Table of density, transverse speed of sound and maximum zone-centre phonon frequency without LO shift for crystals of space group Immm

Here you will find 10 crystals of space group Immm, each with its density, transverse speed of sound and maximum zone-centre phonon frequency without LO shift as calculated in MACE at the MACE-MPA-0 level.

```
crystal     density (g/cm³)  transverse speed of sound (km/s)  max. phonon at Γ, no LO shift (cm⁻¹)
Ca2MgS3                2.58                              3.94                                 258.6
Sc2AlSi2               3.28                              4.54                                 409.2
Mg4ZnO5                4.13                              4.91                                 564.2
Co3Ni2Si10             4.86                              3.69                                 363.2
Sc3In2N5               5.99                              4.46                                 580.7
Nb2CoSi2               7.04                              4.30                                 403.6
CdPb2Se2S              7.30                              1.69                                 195.5
Co2NiCu2               8.89                              2.85                                 234.8
LuIn2N3                9.53                              3.24                                 493.2
Hf3V2N5               10.87                              3.15                                 548.7
```

The highest density belongs to Hf3V2N5, and the lowest to Ca2MgS3. The transverse speed of sound mostly falls as the density rises. Mg4ZnO5 does not fit this tendency. Its density is higher than that of Ca2MgS3 (4.13 g/cm³ against 2.58 g/cm³), yet its transverse speed of sound is higher (4.91 km/s against 3.94 km/s).